We consider here 9 films with (11-20) faces that contain arsenic, whose surface energy and minimum direct gap were computed with PBE in Quantum ESPRESSO and are listed in the table that follows.

| crystal | crystal structure | film | surface energy (J/m²) | minimum direct gap (eV) |
|---|---|---|---|---|
| Al2Ga3As5(11-20) | R3m | 8.1 Å | 0.61 | 1.4 |
| Al2Ga2InAs5(11-20) | R3m | 8.2 Å | 0.55 | 1.3 |
| Ga2In3As4P(11-20) | R3m | 6.3 Å | 0.51 | 0.8 |
| Al2SbAs(11-20) | R3m | 4.2 Å | 0.46 | 1.8 |
| MgSnAs2(11-20) | R3m | 4.3 Å | 0.39 | 1.3 |
| AlGaSbAs(11-20) | P3m1 | 4.2 Å | 0.38 | 1.7 |
| GaIn4Sb3As2(11-20) | R3m | 6.8 Å | 0.35 | 0.6 |
| InAs(11-20) | wurtzite | 4.4 Å | 0.34 | 1.8 |
| AlGaAsN(11-20) | P3m1 | 7.1 Å | -0.05 | 0.9 |

The surface energy is highest for Al2Ga3As5(11-20), with 0.61 J/m², and lowest for AlGaAsN(11-20), with -0.05 J/m². Knowing the surface energy of a crystal in this set would tell one little about its minimum direct gap.